Calculated longitudinal speed of sound, Young's modulus, density of states near the Fermi level and elastic constant C11 for crystals that contain hafnium

The values in the table were obtained from PBEsol calculations in the unnamed code and cover the longitudinal speed of sound, Young's modulus, density of states near the Fermi level and elastic constant C11 of 21 crystals that contain hafnium.

| crystal | structure | longitudinal speed of sound (km/s) | Young's modulus (GPa) | DOS within 0.2 eV of the Fermi level (states/eV per atom) | C11 (GPa) |
|---|---|---|---|---|---|
| Hf2NbC2N | P3m1 | 6.76 | 468.18 | 0.27 | 522 |
| HfMo3N4 | P-6m2 | 6.99 | 360.00 | 0.50 | 561 |
| HfTa2C3 | P-3m1 | 6.60 | 547.14 | 0.27 | 600 |
| HfTaNbN3 | I4mm | 6.20 | 345.10 | 0.38 | 518 |
| HfTi2CN2 | P-3m1 | 7.80 | 454.60 | 0.33 | 500 |
| HfTaNb2C4 | I-4m2 | 7.45 | 540.01 | 0.31 | 704 |
| Hf2TiC3 | P-3m1 | 6.84 | 446.18 | 0.15 | 493 |
| HfTaVN3 | P-6 | 6.48 | 395.64 | 0.34 | 483 |
| HfTi3Al2C2 | P3m1 | 7.16 | 272.98 | 0.34 | 310 |
| HfMoSi | P-62m | 5.58 | 245.99 | 1.03 | 322 |
| Hf2AlC | R-3m | 5.13 | 232.61 | 0.29 | 301 |
| ZrHfNbN3 | P3m1 | 7.18 | 421.54 | 0.34 | 499 |
| HfTiN2 | P-6m2 | 6.95 | 399.06 | 0.27 | 541 |
| HfNbB4 | P6/mmm | 8.05 | 559.69 | 0.23 | 615 |
| HfNb2C3 | P-3m1 | 7.70 | 511.52 | 0.30 | 562 |
| Hf2Nb2C3 | I4/mmm | 6.32 | 343.29 | 0.63 | 447 |
| HfPtRuSi2 | I-4m2 | 5.43 | 248.49 | 0.36 | 327 |
| HfVWC2 | R3m | 6.12 | 387.18 | 0.32 | 465 |
| YHfN2 | R-3m | 6.77 | 397.09 | 0.22 | 434 |
| HfTa3C4 | Pm-3m | 6.67 | 566.16 | 0.28 | 739 |
| HfTi2C3 | I4/mmm | 7.93 | 447.67 | 0.14 | 499 |

In this set, the Young's modulus was highest for HfTa3C4, with 566.16 GPa, and lowest for Hf2AlC, with 232.61 GPa. A higher Young's modulus tended to go with a higher elastic constant C11 in this set. Comparing Hf2TiC3 with HfMo3N4 went against the tendency: the Young's modulus of Hf2TiC3 was higher (446.18 GPa against 360.00 GPa), yet its elastic constant C11 was lower (493 GPa against 561 GPa).